In the table that follows, 8 films that contain magnesium are listed together with their electron affinity, ionisation energy and minimum direct gap, as calculated with PW91 in SIESTA. The geometries had been obtained in advance by relaxation with PBEsol.

```
crystal             crystal structure    film  electron affinity (eV)  ionisation energy (eV)  minimum direct gap (eV)
MgZnCd2S4(11-20)                 P3m1   8.0 Å                     3.7                   6.197                    2.489
Mg3HgTe3S(11-20)                 P3m1  11.1 Å                     3.5                   5.279                    1.787
MgGeO3(001)                      C2/c   5.1 Å                     3.4                   6.212                    2.956
MgZnO2(100)                    Pmn2_1   4.9 Å                     3.2                   5.593                    2.458
MgGeN2(100)                    Pna2_1   5.5 Å                     3.2                   4.732                    1.653
Mg4CdS5(100)                    I-4m2   6.0 Å                     3.0                   5.772                    2.846
MgSe(11-20)                  wurtzite   6.3 Å                     3.0                   5.994                    3.004
Mg2Zn3Se2S3(11-20)                R3m   3.9 Å                     2.9                   6.184                    3.304
```

The values of the ionisation energy extend from 4.732 eV, obtained for MgGeN2(100), up to 6.212 eV, obtained for MgGeO3(001). Crystals with a higher ionisation energy tend to have a larger minimum direct gap as well. Comparison of MgZnCd2S4(11-20) with MgSe(11-20) shows a departure from this pattern. The ionisation energy of MgZnCd2S4(11-20) is higher (6.197 eV compared with 5.994 eV), whereas its minimum direct gap is smaller (2.489 eV compared with 3.004 eV). A nearly equal ionisation energy is found for MgZnCd2S4(11-20) (6.197 eV) and Mg2Zn3Se2S3(11-20) (6.184 eV), whereas the minimum direct gap is 2.489 eV for the former and 3.304 eV for the latter.